The table gives density and shear modulus for 11 crystals that contain gallium, calculated with PET-OMat-S+D3(BJ) in UPET 0.3.1. Unlike the other columns, mean atomic mass follows from the formula alone.

```
crystal                density (g/cm³)  shear modulus (GPa)  mean atomic mass (u)
Al6GaAs7 (I-4m2)                   3.9                   40                    54
Ga4InSbAs4 (R3m)                   5.4                   31                    82
Al5Ga3Te2Se3S3 (P3m1)              3.9                   19                    58
Ga2Te2Se (Cc)                      5.4                   19                    95
Ga4BiSb3 (Cm)                      6.0                   26                   107
GaIn3Sb4 (P-43m)                   5.6                   19                   113
Ga2In2TeSeS2 (P31m)                5.0                   14                    80
AlGa4AsP4 (Cm)                     4.1                   48                    50
Sc4Al2GaN7 (R3m)                   4.7                  133                    29
Ga5AsP4 (Imm2)                     4.4                   48                    55
Al3GaRu2 (C2)                      7.1                   96                    59
```

At the top of the range in shear modulus stands Sc4Al2GaN7, with 133 GPa. At the bottom stands Ga2In2TeSeS2, with 14 GPa. Broadly, as the mean atomic mass rises here, the shear modulus falls. Ga4InSbAs4 goes against this. Its mean atomic mass is higher than that of Al5Ga3Te2Se3S3 (82 u against 58 u), yet its shear modulus is higher (31 GPa against 19 GPa).